For 8 sulfur-doped crystals, the change in volume per atom, distance to the site's neighbours and maximum gap near the Fermi level given below were calculated with PBEsol using VASP 6.6.1.

| crystal | crystal structure | defect | change in volume (%) | mean distance to neighbours (Å) | max. gap near the Fermi level (eV) |
|---|---|---|---|---|---|
| Ga3As2P | Cm | S-doped, cell of 24 atoms | 0.29 | 2.466 | 0.43 |
| KNaMg2As2 | Pmm2 | S-doped, −1.5% biaxial strain in the (100) plane, cell of 24 atoms | 0.61 | 2.573 | 0.80 |
| MgCdTe2 | P3m1 | S-doped, cell of 36 atoms | −1.90 | 2.554 | 1.01 |
| YScInN3 | Imm2 | S-doped, cell of 30 atoms | 3.12 | 2.550 | 1.20 |
| MnF2 | P4_2/mnm | S-doped, cell of 24 atoms | 1.35 | 2.250 | 1.21 |
| Ca3AsCl3 | Pm-3m | S-doped, cell of 28 atoms | −0.10 | 2.716 | 1.80 |
| AlCuO2 | P6_3/mmc | S-doped, cell of 32 atoms | 4.49 | 2.159 | 1.90 |
| CsHF2 | I4/mcm | S-doped, cell of 32 atoms | 3.77 | 1.633 | 3.94 |

S-doped Ca3AsCl3 shows the largest distance to the site's neighbours in the table (2.716 Å), while S-doped CsHF2 shows the smallest distance to the site's neighbours (1.633 Å). Crystals with a larger distance to the site's neighbours generally have a smaller change in volume per atom. S-doped KNaMg2As2 has a larger distance to the site's neighbours than S-doped Ga3As2P (2.573 Å against 2.466 Å), yet its change in volume per atom is larger, at 0.61 % against 0.29 %. The mean distance to the site's neighbours is 2.585 Å for the 3 crystals that contain arsenic and 2.229 Å for all other crystals in the table. The distance to the site's neighbours hardly distinguishes S-doped MgCdTe2 from S-doped YScInN3, at 2.554 Å and 2.550 Å, whereas the change in volume per atom differs clearly: −1.90 % against 3.12 %.